### Transverse speed of sound, bulk modulus and longitudinal speed of sound of crystals of space group P2_1/m that contain silicon: calculated values

The table lists the transverse speed of sound, bulk modulus and longitudinal speed of sound of 10 crystals of space group P2_1/m that contain silicon, as calculated with SevenNet-0 in SevenNet.

| crystal | transverse speed of sound (km/s) | bulk modulus (GPa) | longitudinal speed of sound (km/s) |
|---|---|---|---|
| TiNbSi4 | 3.04 | 147.23 | 6.6 |
| Ni4Si3Ge | 2.35 | 155.63 | 5.6 |
| CoNi2PtSi4 | 2.44 | 170.73 | 5.5 |
| Ni2SiGe | 2.22 | 146.61 | 5.3 |
| K2SiSnCO7 | 2.21 | 44.80 | 4.6 |
| Pd4Si3Ge | 1.82 | 129.36 | 4.6 |
| CoPt3Si4 | 1.80 | 168.21 | 4.5 |
| NiPt3Si4 | 1.73 | 160.83 | 4.4 |
| PdPt3Si4 | 1.61 | 154.85 | 4.2 |
| Pt2SiGe | 0.99 | 119.34 | 3.3 |

The highest transverse speed of sound in the table is found for TiNbSi4 (3.04 km/s), the lowest for Pt2SiGe (0.99 km/s). A tendency is seen for the longitudinal speed of sound to rise with the transverse speed of sound: a higher transverse speed of sound mostly goes with a higher longitudinal speed of sound. An exception is found in CoNi2PtSi4 and Ni4Si3Ge: the transverse speed of sound of CoNi2PtSi4 is higher (2.44 km/s against 2.35 km/s), yet its longitudinal speed of sound is lower (5.5 km/s against 5.6 km/s). The mean transverse speed of sound is 1.71 km/s for the 5 crystals that contain platinum and 2.33 km/s for all others.